# Comparing formation energy, density and density of states near the Fermi level across crystals that contain strontium

The table gives calculated values for 9 crystals that contain strontium. It shows the formation energy, density and density of states near the Fermi level. We used PW91 in SIESTA for all of them.

| crystal | structure | formation energy (eV/atom) | density (g/cm³) | DOS within 0.2 eV of the Fermi level (states/eV per atom) |
|---|---|---|---|---|
| Sr2NbSnO6 | P4/mmm | -2.59 | 5.663 | 0.22 |
| Sr2TaBiO6 | P4/mmm | -2.39 | 6.934 | 0.09 |
| Sr2TiMoS6 | I4/m | -1.48 | 3.959 | 0.44 |
| Sr2TiRuS6 | I4/m | -1.36 | 4.145 | 0.29 |
| Sr2TiIrS6 | I4/m | -1.33 | 4.798 | 0.44 |
| Sr2TiOsS6 | I4/m | -1.30 | 4.800 | 0.64 |
| SrAl2Si2 | P-3m1 | -0.36 | 2.871 | 0.13 |
| SrAl2 | cubic Laves | -0.34 | 3.304 | 0.52 |
| SrCd2Si2 | P-3m1 | -0.05 | 4.750 | 0.70 |

Crystals with a higher formation energy mostly have a higher density of states near the Fermi level as well. This is a trend, not a strict rule. The trend does not hold for SrAl2Si2 and Sr2TiMoS6. SrAl2Si2 has a formation energy of -0.36 eV/atom and Sr2TiMoS6 one of -1.48 eV/atom. Still, the density of states near the Fermi level of SrAl2Si2 is lower: 0.13 states/eV per atom against 0.44 states/eV per atom. In the table, the density of states near the Fermi level ranges from 0.09 states/eV per atom for Sr2TaBiO6 to 0.70 states/eV per atom for SrCd2Si2. So SrCd2Si2 has the highest density of states near the Fermi level and Sr2TaBiO6 the lowest density of states near the Fermi level.